Below are PBEsol values of maximum gap near the Fermi level and defect formation energy for 10 point defects in crystals that contain cadmium, all calculated with SIESTA.

| crystal | crystal structure | defect | max. gap near the Fermi level (eV) | defect formation energy (eV) |
|---|---|---|---|---|
| MgZn2CdO4 | P3m1 | Mg interstitial, cell of 33 atoms | 0.4 | -0.708 |
| MgCdSe2 | I-42d | Mg-on-Cd antisite, cell of 32 atoms | 1.7 | -1.387 |
| Cd6TeSe5 | R3 | Se vacancy (site 3 of 3), cell of 23 atoms | 1.1 | 2.686 |
| MgGa4CdO8 | F-43m | O vacancy (next to 3 Ga and 1 Mg), cell of 27 atoms | 0.9 | 5.519 |
| MgCdI4 | – | Mg-on-Cd antisite, sheet, cell of 36 atoms | 2.5 | -1.579 |
| Mg3CdF8 | Cmmm | F vacancy (next to 3 Mg), cell of 23 atoms | 4.4 | 6.570 |
| Ca2MgCdI2N2 | Cmm2 | Mg-on-Cd antisite, cell of 32 atoms | 0.5 | -1.297 |
| CdPtF6 | R-3 | F interstitial, cell of 33 atoms | 2.0 | -0.181 |
| Zn2CdSeS2 | P3m1 | S vacancy (next to 1 Cd and 3 Zn), cell of 23 atoms | 1.3 | 3.366 |
| Cd3Te2Se | Pm | Cd vacancy (site 6 of 6), cell of 23 atoms | 0.8 | 2.467 |

The table shows no clear relation between defect formation energy and maximum gap near the Fermi level. The largest maximum gap near the Fermi level in the table belongs to the F vacancy in Mg3CdF8 (4.4 eV), the smallest maximum gap near the Fermi level to the Mg interstitial in MgZn2CdO4 (0.4 eV).